Point defects in crystals that contain boron: calculated maximum shift of a host atom and outward shift of the neighbours

Calculated values of the maximum shift of a host atom and outward shift of the neighbours for 21 point defects in crystals that contain boron are summarized below. The calculations used MACE-MPA-0 as implemented in MACE.

| crystal | crystal structure | defect | max. shift of a host atom (Å) | mean outward shift of neighbours (Å) |
|---|---|---|---|---|
| AlBAs2 | P-4m2 | As vacancy, cell of 31 atoms | 0.593 | 0.13 |
| TiBeB | P-6m2 | Ti vacancy, cell of 23 atoms | 0.235 | -0.04 |
| Al2BAs3 | P3m1 | As-on-Al antisite (site 1 of 2), cell of 24 atoms | 0.084 | 0.07 |
| AlB3N4 | Amm2 | N vacancy (next to 4 B), cell of 47 atoms | 0.445 | 0.44 |
| InBO3 | R-3c | B vacancy, cell of 39 atoms | 0.048 | -0.02 |
| TiB2 | P6/mmm | B vacancy, cell of 23 atoms | 0.027 | 0.03 |
| Ti2ReB2 | P4/mbm | Re-on-Ti antisite, cell of 30 atoms | 0.040 | -0.01 |
| BP | zinc blende | B-on-P antisite, cell of 54 atoms | 0.102 | -0.10 |
| B2TeS2 | – | B-on-Te antisite, sheet, cell of 35 atoms | 0.967 | -0.80 |
| CoNiB2 | Amm2 | B vacancy (site 1 of 2), cell of 23 atoms | 0.110 | -0.05 |
| MgB2 | P6/mmm | B vacancy, cell of 23 atoms | 0.250 | 0.25 |
| Al2BP3 | P3m1 | B vacancy, cell of 23 atoms | 0.790 | 0.28 |
| GaB5As6 | Cm | Ga-on-B antisite (site 4 of 5), cell of 36 atoms | 0.257 | 0.23 |
| B6P | R-3m | P-on-B antisite (next to 5 B and 1 P), cell of 28 atoms | 0.249 | 0.10 |
| TiFeB2 | Pmn2_1 | B vacancy (9-fold site), cell of 31 atoms | 0.091 | 0.03 |
| Al4BAs5 | R3m | Al vacancy (site 4 of 4), cell of 29 atoms | 0.283 | -0.26 |
| AlBN2 | R3m | Al vacancy (site 2 of 2), cell of 31 atoms | 0.253 | 0.09 |
| AlB2PN2 | Imm2 | P vacancy, cell of 29 atoms | 0.413 | -0.28 |
| LiGeBO4 | I-4 | Li-on-Ge antisite, cell of 35 atoms | 0.151 | 0.15 |
| BaAl2B2O7 | R32 | O vacancy (2-fold site), cell of 47 atoms | 0.339 | -0.34 |
| TaB2 | P6/mmm | B vacancy, cell of 23 atoms | 0.056 | 0.01 |

The data give no clear sign that the maximum shift of a host atom depends on the outward shift of the neighbours. Among these crystals, the B-on-Te antisite in B2TeS2 has the largest maximum shift of a host atom, 0.967 Å, and the B vacancy in TiB2 the smallest, 0.027 Å.